Calculated lattice parameter c, basal-plane product of resistivity and mean free path and electron mean free path at 300 K for crystals with the hcp structure

Calculations with PBEsol in the unnamed plane-wave code gave the lattice parameter c, basal-plane product of resistivity and mean free path and electron mean free path at 300 K for 9 crystals with the hcp structure, which are tabulated below.

\begin{tabular}{lrrr}
\hline
crystal & c (Å) & basal-plane product of resistivity and mean free path (×10⁻¹⁶ Ω m²) & electron mean free path at 300 K (nm) \\
\hline
Sc & 5.082 & 13.58 & 2.27 \\
Ba & 7.085 & 25.78 & 4.49 \\
Rh & 4.327 & 4.51 & 5.42 \\
Ca & 6.354 & 27.10 & 29.58 \\
Os & 4.310 & 6.39 & 8.68 \\
Ru & 4.251 & 5.12 & 9.05 \\
Zr & 5.125 & 14.91 & 3.07 \\
K & 7.720 & 21.60 & 40.67 \\
Lu & 5.353 & 13.46 & 2.68 \\
\hline
\end{tabular}

The calculations placed K at the top of the range in electron mean free path at 300 K, with 40.67 nm, and Sc at the bottom, with 2.27 nm. The basal-plane product of resistivity and mean free path and the electron mean free path at 300 K did not follow each other in any evident way.